### Crystals of space group P6_3mc: minimum direct gaps

This table holds calculated minimum direct gaps for 7 crystals of space group P6_3mc. The method is revPBE, and the program is GPAW. The geometries come from an earlier relaxation with PBEsol, not from the method used for the values. The mean atomic mass is not a calculated result. It follows from the formula.

| crystal | minimum direct gap (eV) | mean atomic mass (u) |
|---|---|---|
| MgZnCdTe3 | 1.17 | 97.5 |
| Ga3As2P | 0.91 | 65.0 |
| Ga2InN3 | 0.65 | 49.4 |
| Zn2CdO3 | 0.21 | 48.5 |
| Al3As2P | 1.91 | 43.6 |
| ZrSiC2 | 0.51 | 35.8 |
| Mg2CdO3 | 1.23 | 34.8 |

The minimum direct gap ranges from 0.21 eV for Zn2CdO3 up to 1.91 eV for Al3As2P. Knowing the minimum direct gap of a crystal in this table tells us little about its mean atomic mass.